This table holds calculated elastic constant C13 and elastic constant C12 for 10 crystals of space group P4/mmm. The method was SevenNet-l3i5, and the program SevenNet 0.13.0. The column for mean atomic mass is obtained from the formula of each crystal and not from the calculations.

| crystal | C13 (GPa) | mean atomic mass (u) | C12 (GPa) |
|---|---|---|---|
| VWN2 | 316 | 66 | 483.2 |
| LaTiAl2O6 | 126 | 34 | 192.9 |
| Ni7Au | 178 | 76 | 129.5 |
| Ba2TiRuO6 | 103 | 52 | 114.5 |
| V2ZnAl | 149 | 49 | 107.2 |
| KNaTa2O6 | 73 | 52 | 76.0 |
| Sr2RuPbO6 | 63 | 58 | 69.6 |
| Mg2ZnCdS4 | 55 | 44 | 56.8 |
| TlBiSeS | 29 | 131 | 51.7 |
| MgIn3 | 31 | 92 | 33.0 |

In general, the elastic constant C13 is higher where the elastic constant C12 is higher. One departure from this concerns LaTiAl2O6 and Ni7Au. Although the elastic constant C12 of LaTiAl2O6 is higher, at 192.9 GPa against 129.5 GPa, its elastic constant C13 is lower, at 126 GPa against 178 GPa. Among these crystals the elastic constant C13 is highest for VWN2 (316 GPa) and lowest for TlBiSeS (29 GPa).